# Results for crystals of two elements: density and volume per atom

The following table gives calculated values for 15 crystals of two elements: the density and volume per atom, obtained with r2SCAN+D4 in VASP 6.6.1. The mean atomic mass is simply worked out from the formula, not obtained from the calculations.

```
crystal    structure  density (g/cm³)  mean atomic mass (u)  volume per atom (Å³)
LiF        rock salt              2.8                 12.97                  7.79
LiF         wurtzite              2.2                 12.97                  9.70
BP       zinc blende              3.0                 20.89                 11.51
AgRh         WC type             11.5                105.39                 15.26
TiAl3         I4/mmm              3.5                 32.20                 15.49
NbRu          P4/mmm             10.2                 96.99                 15.72
Ti3In          Fm-3m              6.0                 64.61                 17.88
PtS2       CdI2 type              7.6                 86.40                 18.91
PtSe     zinc blende             10.2                137.03                 22.25
PdTe         WC type              8.7                117.01                 22.35
GaAs     zinc blende              5.3                 72.32                 22.46
PbS        CsCl type              8.3                119.63                 23.83
In3As     Cu3Au type              7.2                104.85                 24.32
CdTe     zinc blende              5.7                120.00                 34.85
BaCu       rock salt              4.7                100.44                 35.67
```

On the whole, the mean atomic mass and the volume per atom rise together: where the mean atomic mass is higher, the volume per atom is mostly larger too. Compare PtSe with BaCu: the mean atomic mass is higher for PtSe (137.03 u) than for BaCu (100.44 u), while the volume per atom of PtSe (22.25 Å³) is smaller than that of BaCu (35.67 Å³). This is an exception to the tendency. The largest volume per atom belongs to BaCu, at 35.67 Å³. The smallest volume per atom belongs to LiF (rock salt), at 7.79 Å³.